Calculated formation energy, band gap and effective electron mass for crystals of space group R3m

Calculated formation energy, band gap and effective electron mass of 10 crystals of space group R3m (LDA, SIESTA).

```json
[
  {"crystal": "Sn4SeS7", "formation energy (eV/atom)": -0.533, "band gap (eV)": 0.70, "electron mass (mₑ)": 0.366},
  {"crystal": "ScGeBiTe4", "formation energy (eV/atom)": -0.535, "band gap (eV)": 0.48, "electron mass (mₑ)": 0.447},
  {"crystal": "MgPbSe2", "formation energy (eV/atom)": -0.713, "band gap (eV)": 1.08, "electron mass (mₑ)": 0.496},
  {"crystal": "MgZn2CdO4", "formation energy (eV/atom)": -1.897, "band gap (eV)": 0.44, "electron mass (mₑ)": 0.153},
  {"crystal": "AlGaIn2P4", "formation energy (eV/atom)": -0.317, "band gap (eV)": 0.84, "electron mass (mₑ)": 0.105},
  {"crystal": "Na2Li2TeSe", "formation energy (eV/atom)": -1.068, "band gap (eV)": 2.18, "electron mass (mₑ)": 0.256},
  {"crystal": "Cd5Se4S", "formation energy (eV/atom)": -0.550, "band gap (eV)": 0.59, "electron mass (mₑ)": 0.061},
  {"crystal": "AlGa2In2N5", "formation energy (eV/atom)": -0.553, "band gap (eV)": 0.81, "electron mass (mₑ)": 0.251},
  {"crystal": "Al3In2As3P2", "formation energy (eV/atom)": -0.380, "band gap (eV)": 0.88, "electron mass (mₑ)": 0.352},
  {"crystal": "Mg4CdSe2S3", "formation energy (eV/atom)": -1.261, "band gap (eV)": 2.23, "electron mass (mₑ)": 0.206}
]
```

Across the table, band gap and effective electron mass vary without a clear relation. For the 3 crystals that contain cadmium, the effective electron mass averages 0.140 mₑ. The remaining crystals average 0.325 mₑ.